### Survey of change in volume per atom, density of states near the Fermi level and distance to the site's neighbours across point defects in crystals that contain titanium

The 13 point defects in crystals that contain titanium considered here were each calculated with PBE, using VASP, and their change in volume per atom, density of states near the Fermi level and distance to the site's neighbours are collected in the table.

| crystal | crystal structure | defect | change in volume (%) | DOS within 0.4 eV of the Fermi level (states/eV per atom) | mean distance to neighbours (Å) |
|---|---|---|---|---|---|
| Ti3NbC4 | R-3m | 6.25% P | 3.04 | 0.26 | 2.3616 |
| Ti2CN | P4/mmm | Nb-doped, cell of 32 atoms | 0.84 | 0.32 | 2.1775 |
| ZrTiSi4 | F222 | Ta-doped, cell of 36 atoms | -1.23 | 0.34 | 2.7248 |
| TiHClO | Pmm2 | 25% S | -0.97 | 0.36 | 2.3074 |
| ZrHf2Ti2N5 | I4/mmm | 4% O | 0.10 | 0.38 | 2.3148 |
| HfTi3Si4 | Pm | W-doped, cell of 32 atoms | -1.51 | 0.43 | 2.6425 |
| Ti3TaSi8 | Amm2 | 12.5% Sb | 6.93 | 0.49 | 2.7677 |
| Ti2SnC | P6_3/mmc | Sb-doped, cell of 32 atoms | -0.03 | 0.51 | 3.0691 |
| Ti3TaSi4 | Pmmm | W-doped, cell of 32 atoms | -0.42 | 0.61 | 2.7677 |
| LaTiSi2 | Pmc2_1 | 25% Nb | -0.12 | 0.75 | 2.6846 |
| ZrTi2O | Cmmm | 12.5% W | -2.17 | 0.80 | 3.0673 |
| Hf4Ti4Si5 | Cmmm | Ga-doped, cell of 26 atoms | 0.46 | 0.89 | 2.7134 |
| TiCu | Amm2 | 16.7% Zr | 3.62 | 1.00 | 2.8371 |

A positive relation between distance to the site's neighbours and density of states near the Fermi level is apparent. Crystals whose distance to the site's neighbours is larger generally have a higher density of states near the Fermi level, though not in every case. Sb-doped Ti2SnC and Ga-doped Hf4Ti4Si5 go against this tendency. Sb-doped Ti2SnC has the larger distance to the site's neighbours of the two (3.0691 Å against 2.7134 Å). Yet its density of states near the Fermi level is lower: 0.51 states/eV per atom against 0.89 states/eV per atom.